Single layers that contain tellurium: mean nearest-neighbour distance, ionisation energy and electron affinity

For 6 single layers that contain tellurium, the mean nearest-neighbour distance, ionisation energy and electron affinity were calculated with PBE+D3 in SIESTA and collected in the table below.

```
crystal       mean nearest-neighbour distance (Å)  ionisation energy (eV)  electron affinity (eV)
Bi2Te2Se                                    3.085                    5.44                   4.474
Bi2Sb2Te3Se3                                2.943                    5.36                   4.573
BiSbTe3                                     3.095                    5.21                   4.362
Sb2TeSe2                                    2.801                    5.14                   4.338
Sb2Te2Se                                    2.870                    5.03                   4.125
Sb2Te3                                      2.957                    4.92                   4.129
```

The crystals with the larger electron affinity generally also had the higher ionisation energy. An exception was Bi2Sb2Te3Se3: its electron affinity of 4.573 eV was larger than the 4.474 eV of Bi2Te2Se, yet its ionisation energy, 5.36 eV, was lower than that of Bi2Te2Se, 5.44 eV. Taken separately, the 3 crystals that contain bismuth averaged 5.34 eV in ionisation energy, while the others averaged 5.03 eV. Bi2Te2Se showed the highest ionisation energy in the table (5.44 eV), while the lowest ionisation energy, 4.92 eV, was found for Sb2Te3.